## Surface energy, mean nearest-neighbour distance and work function across films that contain silicon

For 9 films that contain silicon, the surface energy, mean nearest-neighbour distance and work function below were calculated with PBEsol in VASP.

| crystal | crystal structure | film | surface energy (J/m²) | mean nearest-neighbour distance (Å) | work function (eV) |
|---|---|---|---|---|---|
| W2MoSi6(110) | Fmmm | 7.8 Å | 2.8 | 2.4629 | 4.879 |
| WMoSi4(110) | Cmme | 5.9 Å | 2.7 | 2.4249 | 4.914 |
| NbWMoSi6(100) | Fmm2 | 9.1 Å | 2.4 | 2.5581 | 4.200 |
| PtIrSi2(100) | Pmn2_1 | 7.1 Å | 2.2 | 2.3440 | 4.956 |
| TiSi(100) | Cmmm | 12.7 Å | 1.7 | 2.6097 | 3.893 |
| LaCu2Si2(100) | I4/mmm | 6.2 Å | 1.7 | 2.5083 | 3.924 |
| TiPdSi2(100) | Pmn2_1 | 3.9 Å | 1.5 | 2.4543 | 4.557 |
| CoNi2Si6(110) | Immm | 12.3 Å | 1.4 | 2.2898 | 4.939 |
| MgAl2Si2(11-20) | P-3m1 | 6.1 Å | 1.0 | 2.5458 | 4.696 |

The largest mean nearest-neighbour distance belongs to TiSi(100), the smallest to CoNi2Si6(110). As a rule, a larger mean nearest-neighbour distance goes with a smaller work function in this table. One exception: W2MoSi6(110) has a larger mean nearest-neighbour distance than TiPdSi2(100) (2.4629 Å against 2.4543 Å), while its work function is larger (4.879 eV against 4.557 eV).